Table of mean nearest-neighbour distance and density for crystals of space group P-42m

Here 12 crystals of space group P-42m are compared by their mean nearest-neighbour distance and density, each value calculated with SevenNet-0 as implemented in SevenNet 0.13.0.

```
crystal    mean nearest-neighbour distance (Å)  density (g/cm³)
MnAgPtPb                                2.8584           12.435
Hf2TiNbO8                               1.9840            7.968
CaCdHg6S8                               2.6055            6.073
Al2InBN4                                1.7890            4.650
Mn3ZnF8                                 2.0964            4.343
In4SbAs2P                               2.6614            5.197
ScAlGa2N4                               1.9578            4.570
Mg5CdSb4                                2.8720            4.035
HfTi3O8                                 1.9171            6.053
Zn2CdSb2                                2.7861            5.836
ScGaB2N4                                1.7393            4.384
LiAgO                                   1.9460            4.708
```

At the top of the range stands MnAgPtPb, with a density of 12.435 g/cm³. At the bottom stands Mg5CdSb4, with 4.035 g/cm³. For this set, knowing density tells us little about mean nearest-neighbour distance.